Each row is one of 12 point defects in crystals that contain sulfur. The columns hold maximum shift of a host atom and outward shift of the neighbours. The values come from Stillinger-Weber calculations run in LAMMPS 22 Jul 2025.

```json
[
  {"crystal": "CdHgSeS", "crystal structure": "P3m1", "defect": "Hg vacancy, cell of 35 atoms", "max. shift of a host atom (Å)": 0.51, "mean outward shift of neighbours (Å)": -0.335},
  {"crystal": "Zn2CdS3", "crystal structure": "P3m1", "defect": "Zn vacancy (site 1 of 2), cell of 23 atoms", "max. shift of a host atom (Å)": 0.34, "mean outward shift of neighbours (Å)": -0.323},
  {"crystal": "Zn4TeSe2S", "crystal structure": "P-42m", "defect": "S-on-Se antisite, cell of 32 atoms", "max. shift of a host atom (Å)": 0.08, "mean outward shift of neighbours (Å)": -0.075},
  {"crystal": "WTeS", "crystal structure": "–", "defect": "S-on-Te antisite, sheet, cell of 36 atoms", "max. shift of a host atom (Å)": 0.09, "mean outward shift of neighbours (Å)": -0.039},
  {"crystal": "CdS", "crystal structure": "wurtzite", "defect": "S vacancy, cell of 35 atoms", "max. shift of a host atom (Å)": 0.00, "mean outward shift of neighbours (Å)": 0.000},
  {"crystal": "Cd3HgS4", "crystal structure": "P3m1", "defect": "Cd vacancy (site 2 of 3), cell of 31 atoms", "max. shift of a host atom (Å)": 0.00, "mean outward shift of neighbours (Å)": 0.003},
  {"crystal": "Cd3Se2S", "crystal structure": "Cm", "defect": "Cd vacancy (site 6 of 6), cell of 35 atoms", "max. shift of a host atom (Å)": 0.06, "mean outward shift of neighbours (Å)": 0.014},
  {"crystal": "Cd2SeS", "crystal structure": "P3m1", "defect": "Se-on-S antisite (site 2 of 2), cell of 32 atoms", "max. shift of a host atom (Å)": 0.06, "mean outward shift of neighbours (Å)": 0.052},
  {"crystal": "Cd5SeS4", "crystal structure": "R3m", "defect": "Se-on-S antisite (site 2 of 4), cell of 30 atoms", "max. shift of a host atom (Å)": 0.06, "mean outward shift of neighbours (Å)": 0.057},
  {"crystal": "CdZnS2", "crystal structure": "P3m1", "defect": "Cd-on-Zn antisite, cell of 36 atoms", "max. shift of a host atom (Å)": 0.15, "mean outward shift of neighbours (Å)": 0.122},
  {"crystal": "Zn3Hg2S5", "crystal structure": "R3m", "defect": "Hg-on-Zn antisite (site 2 of 3), cell of 30 atoms", "max. shift of a host atom (Å)": 0.17, "mean outward shift of neighbours (Å)": 0.140},
  {"crystal": "Cd5Se2S3", "crystal structure": "R3m", "defect": "Cd-on-Se antisite (site 1 of 2), cell of 30 atoms", "max. shift of a host atom (Å)": 0.19, "mean outward shift of neighbours (Å)": 0.151}
]
```

Knowing the maximum shift of a host atom of a crystal here says little about its outward shift of the neighbours.